Using VASP, the work function, density of states near the Fermi level and mean nearest-neighbour distance of the 16 films with (110) faces collected in this table were computed with LDA.

```
crystal	crystal structure	film	work function (eV)	DOS within 0.2 eV of the Fermi level (states/eV per atom)	mean nearest-neighbour distance (Å)
HfC(110)	rock salt	6.5 Å	3.6	0.27	2.15
Co2NiSi6(110)	Immm	6.1 Å	5.2	0.31	2.26
LuPtBi(110)	half-Heusler	6.9 Å	4.1	0.35	2.77
AlIr(110)	CsCl type	6.3 Å	5.3	0.51	2.54
HfTiN2(110)	P4/mmm	4.3 Å	3.0	0.52	2.09
Li(110)	fcc	10.7 Å	3.1	0.53	2.97
Ti2RhRu(110)	–	9 Å, Rh at the surface	4.8	0.65	2.57
ZrAl2Ru3(110)	–	12 Å, Zr at the surface	4.6	0.77	2.55
FeCo(110)	CsCl type	7.8 Å	5.3	0.83	2.35
VN(110)	zinc blende	4.6 Å	4.6	0.94	1.83
Cr3Te(110)	Fm-3m	8.3 Å	4.3	1.08	2.26
Nb(110)	bcc	6.9 Å	4.9	1.27	2.77
MnRh(110)	CsCl type	4.2 Å	5.0	1.37	2.50
TiFeCoRe(110)	P4mm	8.3 Å	4.8	1.39	2.32
La2CeTe3(110)	–	8 Å, La at the surface	2.9	2.19	3.22
CeTe(110)	–	8 Å, Ce at the surface	3.1	4.31	3.19
```

Within this set, the work function does not follow the mean nearest-neighbour distance in any obvious way. On average, crystals that contain tellurium (3 of them) show a work function of 3.4 eV, and the others one of 4.5 eV.